**Calculated mean nearest-neighbour distance and density of crystals that contain selenium**

I used SIESTA with optB88-vdW to calculate the mean nearest-neighbour distance and density of 17 crystals that contain selenium. The table collects the results. The column with the mean atomic mass is taken from the formula, not from the calculations.

| crystal | structure | mean nearest-neighbour distance (Å) | mean atomic mass (u) | density (g/cm³) |
|---|---|---|---|---|
| PdSe2 | CdI2 type | 2.5733 | 88.1 | 6.99 |
| VCu3Se3S | R3m | 2.3178 | 63.8 | 4.96 |
| Ga4Se3S | P3m1 | 2.4750 | 68.5 | 4.52 |
| Al4Se3S | P3m1 | 2.4576 | 47.1 | 3.12 |
| Zn2SeS | F-43m | 2.3837 | 60.4 | 4.66 |
| Cd6Se5S | R3 | 2.6337 | 91.8 | 5.25 |
| Sb4Te5Se | R-3m | 3.0768 | 120.4 | 6.00 |
| CrSe2 | P-3m1 | 2.5170 | 70.0 | 5.55 |
| ZrSe2 | fluorite | 2.8637 | 83.1 | 5.72 |
| SbSe2 | C2/c | 2.7618 | 93.2 | 5.35 |
| In4Se3S | P3m1 | 2.6747 | 91.0 | 5.04 |
| CdAsSe3 | R-3 | 2.4842 | 84.8 | 5.44 |
| GaIn3TeSe3 | P3m1 | 2.6934 | 97.3 | 5.22 |
| CdSiTe2Se | R3m | 2.8211 | 94.9 | 5.75 |
| SnSe | Pnma | 2.8267 | 98.8 | 5.74 |
| Mg2InAgSe4 | I-42m | 2.6118 | 73.4 | 4.37 |
| Ga4TeSeS2 | P3m1 | 2.4806 | 68.7 | 4.50 |

Crystals with a higher mean atomic mass mostly have a higher density as well. One deviation concerns In4Se3S and CrSe2: with 91.0 u against 70.0 u, In4Se3S has the higher mean atomic mass, yet its density, 5.04 g/cm³, is lower than the 5.55 g/cm³ of CrSe2. Although the atoms of In4Se3S are heavier than those of CrSe2, In4Se3S has the lower density, because its volume per atom is 30.0 Å³ compared with 20.9 Å³. Separating out the 7 crystals that contain sulfur gives a mean density of 4.58 g/cm³ for them and 5.61 g/cm³ for the rest.